This table collects calculated effective electron mass, band gap and effective hole mass for 7 crystals that contain aluminium, obtained with RPBE as implemented in Quantum ESPRESSO. All calculations use structures relaxed beforehand with PBEsol.

| crystal | electron mass (mₑ) | band gap (eV) | hole mass (mₑ) |
|---|---|---|---|
| Al2GaSb3 (I-4m2) | 0.1 | 0.82 | 0.133 |
| ScAlBi2O6 (R3m) | 0.4 | 2.75 | 1.586 |
| MgAlInO4 (R3m) | 0.3 | 2.83 | 2.620 |
| Al2SbAs (Pmn2_1) | 0.4 | 0.94 | 0.340 |
| Al2GaAs3 (I-4m2) | 0.1 | 1.38 | 0.193 |
| Al5As4P (R3m) | 0.3 | 1.47 | 0.288 |
| Al2AsP (R3m) | 0.3 | 1.44 | 0.287 |

There is a tendency for the effective hole mass to be larger where the band gap is larger. One case against the tendency: Al2AsP, with a larger band gap than Al2SbAs (1.44 eV against 0.94 eV), has an effective hole mass of 0.287 mₑ, which is smaller than the 0.340 mₑ of Al2SbAs. Among these crystals, the largest effective hole mass belongs to MgAlInO4, at 2.620 mₑ, and the smallest to Al2GaSb3, at 0.133 mₑ.

Measured band gaps are usually larger than those obtained with RPBE.